Calculated longitudinal speed of sound and Debye temperature of crystals that contain lead

Listed here are 14 crystals that contain lead together with their longitudinal speed of sound and Debye temperature. The calculations used PET-MAD-S 1.6 as implemented in UPET 0.3.1.

<table>
<tr><th>crystal</th><th>structure</th><th>longitudinal speed of sound (km/s)</th><th>elastic Debye temperature (K)</th></tr>
<tr><td>Cd5PbTe6</td><td>C2/m</td><td>3.244</td><td>186.9</td></tr>
<tr><td>La3Pb7</td><td>Cmmm</td><td>2.425</td><td>131.8</td></tr>
<tr><td>CaAl4PbS8</td><td>P422</td><td>4.860</td><td>326.1</td></tr>
<tr><td>TlPbI3</td><td>Pnma</td><td>1.996</td><td>101.5</td></tr>
<tr><td>Ge2SnPb</td><td>Pm</td><td>3.442</td><td>196.9</td></tr>
<tr><td>Pb2SeS</td><td>P2/m</td><td>3.311</td><td>195.8</td></tr>
<tr><td>GePb4C3</td><td>Amm2</td><td>3.430</td><td>220.3</td></tr>
<tr><td>Sr2Ag2PbAs</td><td>P-6m2</td><td>3.347</td><td>203.9</td></tr>
<tr><td>GePb3C2</td><td>P3m1</td><td>3.317</td><td>207.2</td></tr>
<tr><td>MgPbS2</td><td>R-3m</td><td>4.515</td><td>305.1</td></tr>
<tr><td>LaPb2PS6</td><td>C2/m</td><td>3.564</td><td>174.3</td></tr>
<tr><td>Si2Ge4SnPb</td><td>Pm</td><td>4.250</td><td>265.9</td></tr>
<tr><td>Ca2AgPb</td><td>Amm2</td><td>3.269</td><td>203.4</td></tr>
<tr><td>Pd2Pb3</td><td>P-3m1</td><td>2.699</td><td>123.5</td></tr>
</table>

As a rule, the entries with a higher longitudinal speed of sound are also those with a higher Debye temperature. The trend does not hold for LaPb2PS6 and GePb3C2. Although the longitudinal speed of sound of LaPb2PS6 is higher (3.564 km/s versus 3.317 km/s), its Debye temperature is lower (174.3 K versus 207.2 K).

Likewise, Ge2SnPb has a higher longitudinal speed of sound than Sr2Ag2PbAs, 3.442 km/s compared with 3.347 km/s, while its Debye temperature is lower, with 196.9 K for Ge2SnPb and 203.9 K for Sr2Ag2PbAs. The longitudinal speed of sound is highest for CaAl4PbS8 and lowest for TlPbI3, at 4.860 km/s and 1.996 km/s respectively.